# Crystals of three elements compared by shear modulus, Poisson's ratio and volume per atom

The following table gives shear modulus, Poisson's ratio and volume per atom for each of 13 crystals of three elements, as calculated at the PET-OMat-S+D3(BJ) level in UPET 0.3.1.

```
crystal   structure  shear modulus (GPa)  Poisson's ratio  volume per atom (Å³)
Zn3CdO4        Pmm2                   33            0.378                 13.11
Hf2Se3S       P-3m1                   27            0.207                 23.60
NbCrO4         Cmcm                   56            0.237                 12.88
As4Se3S3         Cm                   20            0.227                 22.02
AlGa5Sb6         Cm                   30            0.246                 28.85
KHgSb      P6_3/mmc                   15            0.254                 33.68
TiSn2S6       P-3m1                   19            0.279                 21.35
Hf5GeN8        R-3m                   75            0.341                 12.67
HgCdTe2         R3m                   12            0.364                 34.97
Ga2TeS          R3m                   16            0.263                 25.72
Cs2BrCl        R-3m                    6            0.303                 45.19
Al3SbAs2     C222_1                   35            0.273                 24.74
Ga2AsP         P3m1                   43            0.253                 21.54
```

The highest Poisson's ratio in the table belongs to Zn3CdO4, at 0.378, and the lowest to Hf2Se3S, at 0.207. In this table, the shear modulus and the Poisson's ratio show no clear relation to each other. The 4 crystals that contain sulfur have a mean Poisson's ratio of 0.244, the others one of 0.294.